The data cover 7 crystals that contain iodine. Their minimum direct gaps were computed in GPAW 26.7.0 at the PBEsol level. The structures used here come from an earlier relaxation with PBE+D3(BJ). The mean atomic mass was taken from the formula, not from the calculations.

```
crystal           mean atomic mass (u)  minimum direct gap (eV)
Sb4TeSeS2I4 (Pm)                105.44                    1.045
ZrI4 (P2/c)                     119.76                    1.752
YIO (P4/nmm)                     77.27                    3.546
ZrI4 (C2/c)                     119.76                    1.665
SnPbI6 (R3)                     135.91                    0.687
CaZrI2O2 (P4mm)                  69.52                    2.247
HgICl (P-4m2)                   120.98                    0.748
```

Among these crystals, the minimum direct gap is largest for YIO (3.546 eV). It is smallest for SnPbI6 (0.687 eV). The minimum direct gap and the mean atomic mass tend to move in opposite directions. Where the minimum direct gap is larger, the mean atomic mass is mostly lower. Against the trend, the mean atomic mass of ZrI4 (P2/c) is higher than that of Sb4TeSeS2I4, at 119.76 u against 105.44 u. This holds although the minimum direct gap of ZrI4 (P2/c) is larger, at 1.752 eV against 1.045 eV.